Minimum direct gaps of crystals that contain tellurium

We calculated the minimum direct gaps of 8 crystals that contain tellurium with LDA, using GPAW. The table collects the results. Before these calculations, the structures had been relaxed with r2SCAN. Mean atomic mass is given for reference. It is determined by the formula, not computed.

| crystal | structure | mean atomic mass (u) | minimum direct gap (eV) |
|---|---|---|---|
| Mg3TeSe2 | P3m1 | 59.74 | 1.440 |
| Ca2TeS | R-3m | 59.95 | 2.154 |
| AlInCdTe2S2 | C2 | 81.93 | 0.971 |
| Ge6Te3Se2S | C2/m | 84.05 | 0.217 |
| In2TeS2 | I4_1md | 84.27 | 1.410 |
| CaGa2Te4 | Cccm | 98.56 | 0.469 |
| MgCdHgTe3 | P3m1 | 120.02 | 0.212 |
| TlAgTe | Pnma | 146.62 | 0.585 |

Crystals with a higher mean atomic mass mostly have a smaller minimum direct gap. Compare TlAgTe and Ge6Te3Se2S. The mean atomic mass of TlAgTe is higher, 146.62 u against 84.05 u, but its minimum direct gap is larger: 0.585 eV against 0.217 eV.